## Overview of density and lattice parameter a in crystals of space group P3m1 that contain arsenic

The table lists the density and lattice parameter a of 13 crystals of space group P3m1 that contain arsenic, calculated with SevenNet-0+D3(BJ) in SevenNet 0.13.0. No calculation is needed for the mean atomic mass, which is fixed by the formula.

```
crystal      density (g/cm³)  mean atomic mass (u)  a (Å)
SrInAs                  5.29                 92.45  4.314
CaInAs                  4.81                 76.61  4.185
AlGaSbAs                4.75                 73.35  4.151
AlGa3Sb2As2             5.12                 78.69  4.132
AlGa3In2As6             5.13                 76.28  4.105
Ga3SbAs2                5.41                 80.13  4.104
Al2GaAs3                4.23                 58.08  4.011
Ga3AlAs4                4.86                 66.98  4.002
AlGa5As6                4.98                 68.76  4.002
GaAlAs2                 4.47                 61.64  4.001
Al2GaAs2P               3.85                 50.75  3.955
LiAsO2                  3.73                 28.46  3.636
B2SbAs                  5.75                 54.58  3.514
```

The lattice parameter a ranges from 3.514 Å for B2SbAs to 4.314 Å for SrInAs. Crystals with a larger lattice parameter a tend to have a higher mean atomic mass as well, though not without exception. One exception is AlGaSbAs compared with Ga3SbAs2. Its lattice parameter a of 4.151 Å exceeds the 4.104 Å of Ga3SbAs2, while its mean atomic mass of 73.35 u is lower than the 80.13 u of Ga3SbAs2. Of the crystals listed, 3 contain indium. Their mean lattice parameter a is 4.201 Å, while the others average 3.951 Å.